What follows is a table of volume per atom and density for 11 crystals of two elements, computed with SIESTA at the LDA level. The mean atomic mass listed here follows from the formula and is therefore independent of the calculations.

```
crystal              mean atomic mass (u)  volume per atom (Å³)  density (g/cm³)
CoO (R-3m)                             37                   8.4             7.39
BP (Fmm2)                              21                  16.2             2.15
ZnCu (CsCl type)                       64                  11.7             9.12
SnC (P6_3/mmc)                         65                  19.6             5.53
SrPt2 (cubic Laves)                   159                  19.0            13.94
Au4Pt (Im-3m)                         197                  20.4            15.97
CuCl2 (fluorite)                       45                  17.9             4.17
InS (R3m)                              73                  25.0             4.88
GeS2 (P4_2/nmc)                        46                  20.9             3.62
SiPb2 (Imm2)                          147                  32.7             7.50
SrO (P4/nmm)                           52                  15.3             5.63
```

Looking at the density and the mean atomic mass side by side, the two tend to increase together: a higher density mostly comes with a higher mean atomic mass. An example that runs the other way is CoO, whose density of 7.39 g/cm³ is higher than the 4.88 g/cm³ of InS, while its mean atomic mass, 37 u, is lower than the 73 u found for InS. The lower density of InS despite its heavier atoms comes down to the space they occupy. Each atom of InS has 25.0 Å³ of volume, compared with 8.4 Å³ for CoO, and because density is mean atomic mass over volume per atom, the extra room outweighs the extra mass. The density ranges from 2.15 g/cm³ for BP up to 15.97 g/cm³ for Au4Pt.